## Tabulated band gap, shortest interatomic distance and density for crystals with the zinc-blende structure

For 7 crystals with the zinc-blende structure, the band gap, shortest interatomic distance and density were calculated with PBE in the unnamed code, and the results are collected in the following table.

| crystal | band gap (eV) | shortest distance (Å) | density (g/cm³) |
|---|---|---|---|
| VS | 0.00 | 2.32 | 3.58 |
| HgSe | 0.00 | 2.71 | 7.57 |
| BiAs | 0.00 | 2.90 | 6.26 |
| YSb | 1.46 | 3.01 | 4.17 |
| AlAs | 1.50 | 2.48 | 3.60 |
| AlP | 1.63 | 2.38 | 2.30 |
| AlN | 3.31 | 1.91 | 3.19 |

Crystals with a larger band gap tend to have a lower density. An exception is provided by YSb and VS. The band gap is larger for YSb, at 1.46 eV compared with 0.00 eV, yet the density of YSb is higher, at 4.17 g/cm³ compared with 3.58 g/cm³. In the series AlN 3.31 eV, AlP 1.63 eV, AlAs 1.50 eV, in which a single element is replaced by the next one down its group, the band gap falls at each step.

The band gaps obtained with PBE usually fall below the measured values.